Rubidium vacancies: calculated defect formation energy, maximum shift of a host atom and maximum gap near the Fermi level

This table collects the calculated defect formation energy, maximum shift of a host atom and maximum gap near the Fermi level of 8 rubidium vacancies. VASP serves for all calculations, which use PBEsol.

| crystal | crystal structure | defect | defect formation energy (eV) | max. shift of a host atom (Å) | max. gap near the Fermi level (eV) |
|---|---|---|---|---|---|
| RbMnSb | P4/nmm | Rb vacancy, −1.5% biaxial strain in the (001) plane, cell of 23 atoms | 1.190 | 0.143 | 0.5 |
| CsRbH2 | P4/mmm | Rb vacancy, cell of 31 atoms | 2.120 | 0.376 | 2.4 |
| RbKSn2O3 | R-3m | Rb vacancy, +1% biaxial strain in the (0001) plane, cell of 27 atoms | 2.623 | 0.134 | 1.2 |
| Rb2Sn2O3 | R-3m | Rb vacancy (site 2 of 2), cell of 27 atoms | 2.650 | 0.163 | 1.1 |
| RbNbO3 | Amm2 | Rb vacancy, cell of 29 atoms | 4.419 | 0.062 | 2.2 |
| RbC2N3 | Pbcm | Rb vacancy, cell of 23 atoms | 4.705 | 0.479 | 4.6 |
| CsRbSnCl6 | F-43m | Rb vacancy, cell of 35 atoms | 5.417 | 0.090 | 2.5 |
| Rb2CaZnF6 | P4/mmm | Rb vacancy, cell of 29 atoms | 5.883 | 0.210 | 5.0 |

The defect formation energy and the maximum gap near the Fermi level follow a common trend: where the defect formation energy is higher, the maximum gap near the Fermi level is usually larger too. Compared with the Rb vacancy in CsRbH2, the Rb vacancy in Rb2Sn2O3 has a higher defect formation energy (2.650 eV against 2.120 eV), yet a smaller maximum gap near the Fermi level (1.1 eV against 2.4 eV), contrary to the trend. The highest defect formation energy belongs to the Rb vacancy in Rb2CaZnF6 (5.883 eV) and the lowest defect formation energy to the Rb vacancy in RbMnSb (1.190 eV).